Results: minimum direct gap and mean nearest-neighbour distance for crystals of space group P2_1/m that contain oxygen

The table below lists the minimum direct gap and mean nearest-neighbour distance of 19 crystals of space group P2_1/m that contain oxygen, which I calculated with PBEsol in VASP.

| crystal | minimum direct gap (eV) | mean nearest-neighbour distance (Å) |
|---|---|---|
| CsClO3 | 5.50 | 1.823 |
| CsPH2O4 | 5.43 | 1.470 |
| NaClO3 | 5.14 | 1.689 |
| LiClO3 | 5.09 | 1.607 |
| LaAlO3 | 4.34 | 1.910 |
| SrTiO3 | 4.10 | 1.950 |
| K2BiPCO7 | 3.95 | 1.700 |
| BaSeO3 | 3.72 | 1.924 |
| Li2SiSnCO7 | 3.33 | 1.606 |
| K2SiSnCO7 | 3.32 | 1.704 |
| GeSO3 | 3.19 | 1.648 |
| PbTiO3 | 2.97 | 1.917 |
| BaZrAl2O6 | 2.63 | 1.871 |
| Rb2AgPO4 | 2.17 | 1.966 |
| SrSnO2 | 1.89 | 2.148 |
| GeSnO2 | 1.88 | 2.035 |
| Hf2N2O | 1.71 | 2.054 |
| MgSn2O3 | 1.27 | 2.086 |
| MgMnO2 | 1.26 | 2.115 |

On the whole, the mean nearest-neighbour distance is smaller where the minimum direct gap is larger. CsClO3 and Li2SiSnCO7 go against this. CsClO3 has the larger minimum direct gap of the two, 5.50 eV compared with 3.33 eV, but its mean nearest-neighbour distance, 1.823 Å, is larger than the 1.606 Å of Li2SiSnCO7. Likewise, LaAlO3 does not follow the trend when set against GeSO3: with 4.34 eV its minimum direct gap is larger than the 3.19 eV of GeSO3, and still its mean nearest-neighbour distance is larger (1.910 Å vs. 1.648 Å). Among the entries, 3 crystals contain chlorine. Their mean minimum direct gap is 5.24 eV, while the others average 2.95 eV. The minimum direct gap ranges from 1.26 eV for MgMnO2 to 5.50 eV for CsClO3.